## Computed values of density and volume per atom for crystals that contain sulfur

The following table gives the calculated density and volume per atom of 9 crystals that contain sulfur. The calculations were carried out with MACE-MPA-0 in MACE. The mean atomic mass is included for comparison. It is obtained from the formula rather than from the calculations.

```
crystal     structure  density (g/cm³)  volume per atom (Å³)  mean atomic mass (u)
LiHS           Pmc2_1             1.38                  16.0                 13.34
Ti3VS6            R-3             3.72                  17.3                 38.69
FeS         NiAs type             5.88                  12.4                 43.95
Na3SbSeS3         R3m             3.03                  25.1                 45.74
FeCuRh4S8       F-43m             5.66                  16.5                 56.25
Zr3HfS8            P1             4.82                  20.4                 59.05
RbInS2         I4/mcm             3.80                  28.9                 66.10
Pb2SO            R-3m             8.64                  22.2                115.61
GePb3Te2S2     P4/mmm             7.03                  29.9                126.69
```

Among the crystals listed, GePb3Te2S2 has the largest volume per atom, at 29.9 Å³, whereas the smallest volume per atom, 12.4 Å³, belongs to FeS. The mean atomic mass tends to be higher where the volume per atom is larger. Comparison of Na3SbSeS3 with Zr3HfS8 shows a departure from this pattern. The volume per atom of Na3SbSeS3 is larger (25.1 Å³ compared with 20.4 Å³), whereas its mean atomic mass is lower (45.74 u compared with 59.05 u).